The table below lists 9 crystals that contain tungsten with their formation energy and bulk modulus. All of these values come from MACE-MPA-0 calculations run in MACE.

```
crystal	structure	formation energy (eV/atom)	bulk modulus (GPa)
W2MoSi6	Fmmm	-0.41	288.10
TaCo6W	Fm-3m	-0.13	237.02
HfW3Si3Ge	Pm	-0.08	198.88
TaW2Si4Ge2	Cm	-0.25	227.25
CrCuWS4	P2/m	-0.42	47.99
ZrNb2WN4	Cm	-0.88	294.23
TaW3Si8	Cmmm	-0.37	274.45
Ta5WN6	C2/m	-0.87	400.06
Hf2W3N5	I4/mmm	-0.73	296.99
```

As a rough pattern, crystals with a higher formation energy tend to have a lower bulk modulus, though not every pair follows it. One pair that breaks the pattern is TaCo6W and CrCuWS4. The formation energy of TaCo6W is −0.13 eV/atom and that of CrCuWS4 is −0.42 eV/atom, yet the bulk modulus of TaCo6W, 237.02 GPa, is higher than the 47.99 GPa of CrCuWS4. Averaged over the 3 crystals that contain nitrogen, the formation energy is −0.83 eV/atom. Over the remaining crystals it is −0.28 eV/atom. Of all the crystals here, HfW3Si3Ge has the highest formation energy, at −0.08 eV/atom, and ZrNb2WN4 has the lowest, at −0.88 eV/atom.